The following table contains calculated mean nearest-neighbour distance and formation energy for 20 crystals of space group P6_3/mmc. All calculations used PBEsol and were run in SIESTA 5.4.2.

| crystal | mean nearest-neighbour distance (Å) | formation energy (eV/atom) |
|---|---|---|
| SrInBi | 3.3369 | -0.53 |
| K3P | 3.2625 | -0.32 |
| K2NaAs | 3.2512 | -0.45 |
| SrLiSn | 3.0882 | -0.64 |
| CaTaTe3 | 2.9555 | -0.52 |
| Na3P | 2.8766 | -0.36 |
| Zn2Pb | 2.8435 | 0.11 |
| LiAuSn | 2.8102 | -0.43 |
| NaAuSe | 2.7964 | -0.48 |
| CsNbCl3 | 2.7303 | -1.65 |
| LaZnSi | 2.6872 | -0.68 |
| TiCuSb | 2.6800 | -0.17 |
| TaPbS2 | 2.5763 | -1.07 |
| Zr2TeC | 2.4982 | -1.04 |
| WAs2 | 2.4823 | 0.09 |
| PdGe | 2.4779 | -0.01 |
| Ti2GaB | 2.3439 | -0.47 |
| WP2 | 2.2592 | -0.37 |
| VHI | 2.0774 | 0.05 |
| TlCuO2 | 1.9332 | -0.58 |

We find no consistent trend linking the formation energy to the mean nearest-neighbour distance among the entries listed.